**Crystals of space group P4/nmm that contain palladium: density, lattice parameter a and basal-plane product of resistivity and mean free path**

Here are calculated density, lattice parameter a and basal-plane product of resistivity and mean free path for 6 crystals of space group P4/nmm that contain palladium. The calculations were done with r2SCAN in the unnamed plane-wave code.

| crystal | density (g/cm³) | a (Å) | basal-plane product of resistivity and mean free path (×10⁻¹⁶ Ω m²) |
|---|---|---|---|
| PdRu | 12.1 | 2.71 | 4.19 |
| AgPd | 11.1 | 2.83 | 8.68 |
| V2Pd | 8.4 | 2.98 | 6.96 |
| Ti2Pd | 6.9 | 3.19 | 7.95 |
| Nb2Pd | 9.5 | 3.30 | 8.45 |
| NiPdGe | 9.8 | 3.61 | 25.88 |

Of all entries, NiPdGe has the largest basal-plane product of resistivity and mean free path, at 25.88 ×10⁻¹⁶ Ω m², and PdRu has the smallest, at 4.19 ×10⁻¹⁶ Ω m². Crystals with a larger basal-plane product of resistivity and mean free path mostly have a larger lattice parameter a as well, though not in every case. One exception is AgPd: its basal-plane product of resistivity and mean free path is larger than that of Ti2Pd (8.68 ×10⁻¹⁶ Ω m² against 7.95 ×10⁻¹⁶ Ω m²), yet its lattice parameter a is smaller (2.83 Å against 3.19 Å).